Single layers: minimum direct gap and mean nearest-neighbour distance

The 6 single layers in the table below are compared by their minimum direct gap and mean nearest-neighbour distance. Every entry is a calculated value, obtained with PBEsol+D3(BJ) as implemented in Quantum ESPRESSO 7.5.

| crystal | minimum direct gap (eV) | mean nearest-neighbour distance (Å) |
|---|---|---|
| Sb2Te3 | 0.79 | 2.9861 |
| SnS2 | 1.80 | 2.5633 |
| GaN | 2.60 | 1.8361 |
| AlN | 3.67 | 1.7967 |
| Si3C5 | 1.01 | 1.5839 |
| BN | 4.66 | 1.4449 |

Of all the entries, Sb2Te3 shows the largest mean nearest-neighbour distance and BN the smallest: 2.9861 Å against 1.4449 Å. The table points to an inverse tendency: the mean nearest-neighbour distance mostly declines as the minimum direct gap grows. One departure from the rule concerns GaN and Si3C5. Although GaN has the larger minimum direct gap (2.60 eV, compared with 1.01 eV), its mean nearest-neighbour distance of 1.8361 Å is larger than the 1.5839 Å of Si3C5.